Calculations with PBEsol in VASP supplied the density of states near the Fermi level, change in volume per atom and distance to the site's neighbours for the 6 nickel-doped crystals that contain tungsten listed here.

```
crystal   crystal structure                      defect  DOS within 0.4 eV of the Fermi level (states/eV per atom)  change in volume (%)  mean distance to neighbours (Å)
FeW3                  Fm-3m  Ni-doped, cell of 32 atoms                                                       0.81                  −1.3                             2.61
Ru6WMo                P-6m2  Ni-doped, cell of 24 atoms                                                       0.91                  −0.8                             2.68
WSi2                 I4/mmm  Ni-doped, cell of 27 atoms                                                       0.32                  −0.2                             2.58
Ba2FeWO6              Fm-3m  Ni-doped, cell of 40 atoms                                                       0.27                  −0.1                             2.09
CoWSi4               P4/mmm  Ni-doped, cell of 24 atoms                                                       0.31                   0.4                             2.31
Al4CuW                 Cmme  Ni-doped, cell of 36 atoms                                                       0.43                   0.5                             2.54
```

Crystals with a larger distance to the site's neighbours tend, on the whole, to have a higher density of states near the Fermi level as well. The trend fails for Ni-doped WSi2 against Ni-doped Al4CuW: Ni-doped WSi2 leads in distance to the site's neighbours (2.58 Å against 2.54 Å), but its density of states near the Fermi level is lower (0.32 states/eV per atom against 0.43 states/eV per atom). Among these crystals, Ni-doped Ru6WMo has the highest density of states near the Fermi level, at 0.91 states/eV per atom, and Ni-doped Ba2FeWO6 the lowest, at 0.27 states/eV per atom.